# Formation energy, elastic constant C12 and elastic constant C33 of crystals of three elements

Using MACE with MACE-MPA-0, we computed the formation energy, elastic constant C12 and elastic constant C33 of 8 crystals of three elements. The table gives the values.

| crystal | structure | formation energy (eV/atom) | C12 (GPa) | C33 (GPa) |
|---|---|---|---|---|
| FeCoPd2 | I-4m2 | −0.0032 | 175.49 | 241.50 |
| LuScO3 | P-3m1 | −3.6604 | 150.76 | 193.37 |
| NbRuN2 | P3m1 | −0.2634 | 191.88 | 160.94 |
| Si9Sn2C | P3 | 0.1628 | 45.45 | 126.32 |
| Ge3Te2S | I4/mmm | −0.0910 | 56.54 | 123.70 |
| Mg4As2Te | P4/mmm | −0.3826 | 22.45 | 109.69 |
| In2AuSb3 | P-3m1 | −0.0280 | 36.63 | 55.19 |
| Na5Sr2As3 | I4/mmm | −0.5951 | 19.02 | 38.97 |

Of the crystals in the table, Si9Sn2C had the highest formation energy (0.1628 eV/atom) and LuScO3 the lowest formation energy (−3.6604 eV/atom). In this table, the formation energy and the elastic constant C33 showed no clear relation to each other.